## The volume per atom, formation energy and density of crystals that contain carbon

Calculations with PBEsol in GPAW 26.7.0 gave the volume per atom, formation energy and density of 9 crystals that contain carbon. These values are collected in the table. The mean atomic mass comes from the formula alone. No calculation is needed for it.

```
crystal             mean atomic mass (u)  volume per atom (Å³)  formation energy (eV/atom)  density (g/cm³)
SnPb3C4 (P3m1)                      98.5                17.542                      1.2603             9.33
HfTa5C6 (P-3m1)                     96.3                11.161                     −0.7405            14.32
HfTaNb2C4 (C2/m)                    74.2                11.258                     −0.7576            10.94
Zr3Fe6Sn2C (P-3m1)                  71.5                13.522                      0.1014             8.78
KIn2PC (P4mm)                       62.3                24.952                      0.4590             4.15
V2WC3 (P-62c)                       53.6                 9.505                     −0.1539             9.37
Ti4AlCdC2 (P-6m2)                   44.4                14.073                     −0.6761             5.23
Si5Ge2SnC4 (P3m1)                   37.7                14.233                      0.3595             4.40
Cr6AlSiC4 (P-6m2)                   34.6                 9.898                     −0.1212             5.80
```

For SnPb3C4, the formation energy is 1.2603 eV/atom. No other crystal here reaches that. At the other end stands HfTaNb2C4, with −0.7576 eV/atom. Where the formation energy is higher, the volume per atom is mostly larger too. Check V2WC3 and HfTaNb2C4 for yourself. V2WC3 has the higher formation energy (−0.1539 eV/atom, against −0.7576 eV/atom for HfTaNb2C4), yet its volume per atom (9.505 Å³) is smaller than that of HfTaNb2C4 (11.258 Å³). Cr6AlSiC4 and Ti4AlCdC2 form another exception. Cr6AlSiC4 has the higher formation energy, −0.1212 eV/atom against −0.6761 eV/atom. Its volume per atom is nonetheless smaller, 9.898 Å³ against 14.073 Å³. The crystals that contain tin number 3. They have a mean formation energy of 0.5737 eV/atom. For the rest it is −0.3317 eV/atom.